**Results for crystals of space group P2/m: formation energy, density and volume per atom**

Using VASP at the PBE level, we calculated the formation energy, density and volume per atom of 14 crystals of space group P2/m. The results are tabulated below. The mean atomic mass is derived from the formula alone and is included for reference.

```
crystal     formation energy (eV/atom)  mean atomic mass (u)  density (g/cm³)  volume per atom (Å³)
SiGeSn2                          0.177                    85              4.8                 29.06
TiW3                            -0.059                   150             15.5                 16.08
TaW3                            -0.076                   183             18.4                 16.57
Ti2CoRuSi8                      -0.351                    40              4.4                 15.25
AlCu2Pt                         -0.421                    87             10.7                 13.56
Cd6Se5S                         -0.475                    92              6.5                 23.28
Ta5NbV2C8                       -0.582                    75             11.5                 10.76
Ir3WO8                          -1.062                    74             11.0                 11.17
Li5NCl2                         -1.106                    15              1.8                 14.10
Sc7InN8                         -1.619                    34              4.8                 11.72
Zr2HfN3                         -1.764                    67              9.3                 11.98
MgZnSi2O6                       -2.314                    24              4.1                  9.83
Ti3NbO8                         -2.931                    30              4.6                 11.02
Hf3NbO8                         -3.260                    63              8.3                 12.55
```

There is a broad tendency for a higher formation energy to go with a larger volume per atom. Ta5NbV2C8 and Hf3NbO8 go against this tendency. Ta5NbV2C8 has the higher formation energy (-0.582 eV/atom against -3.260 eV/atom), yet its volume per atom is smaller (10.76 Å³ against 12.55 Å³). The volume per atom ranges from 9.83 Å³ for MgZnSi2O6 to 29.06 Å³ for SiGeSn2.